## Calculated lattice parameter c, density, mean nearest-neighbour distance and band gap for crystals of space group Fmm2 that contain antimony

This update covers 7 crystals of space group Fmm2 that contain antimony, with the lattice parameter c, density, mean nearest-neighbour distance and band gap of each calculated with PBEsol in Quantum ESPRESSO.

```
crystal         c (Å)  density (g/cm³)  mean nearest-neighbour distance (Å)  band gap (eV)
AlAg12SiSb2    10.147              9.5                               2.8459           0.00
AlIn3Sb2As2    12.414              5.3                               2.5982           0.00
Al2GaInSb2As2  11.957              4.9                               2.5436           0.24
Al2Ga2Sb3As    12.010              4.8                               2.5422           0.30
Al3InSb2As2    12.007              4.5                               2.5484           0.47
Ca12Bi2Sb3PO3  16.105              4.3                               2.6306           0.85
Ca12BiSb3P2O3  15.986              3.9                               2.5947           0.95
```

Splitting the table, we find a mean band gap of 0.25 eV for the 4 crystals that contain arsenic and 0.60 eV for the others. Where the density is higher, the band gap is usually smaller.